Here are the refractive indices I calculated for 13 crystals that contain oxygen, using LDA as implemented in VASP. The geometries come from an earlier relaxation with r2SCAN, not from these calculations. The mean atomic mass follows from the formula of each crystal and is not one of the calculated results.

| crystal | mean atomic mass (u) | long-wavelength refractive index |
|---|---|---|
| Ba2TaBiO6 (C2/m) | 76.1 | 2.378 |
| AlIn3O6 (R3) | 46.7 | 2.133 |
| HfGeO4 (I4_1/amd) | 52.5 | 2.072 |
| Mg2TaAlO6 (Fm-3m) | 35.3 | 2.113 |
| CdGeO3 (R-3) | 46.6 | 2.151 |
| Zr2SiGeO8 (I-4m2) | 34.3 | 2.080 |
| ScInW2O8 (P-3m1) | 54.6 | 1.905 |
| Sr2TaAlO6 (Fm-3m) | 47.9 | 2.098 |
| ZnGeO3 (R3c) | 37.2 | 2.167 |
| GeO2 (rutile) | 34.9 | 2.078 |
| AlCuO2 (R-3m) | 30.6 | 2.362 |
| LaAgO2 (P6_3/mmc) | 69.7 | 2.198 |
| Hf2SiGeO8 (I-4m2) | 48.8 | 2.030 |

- No crystal in the table has a refractive index above that of Ba2TaBiO6, which is 2.378, or below that of ScInW2O8, which is 1.905.
- As far as this table goes, the mean atomic mass shows no clear dependence on the refractive index.
- With a refractive index of 2.378, Ba2TaBiO6 is almost level with AlCuO2 at 2.362, but the mean atomic mass is 76.1 u for Ba2TaBiO6 and 30.6 u for AlCuO2.

Whether all of these crystals can be made is not something these calculations can tell, and some of them exist only on paper so far.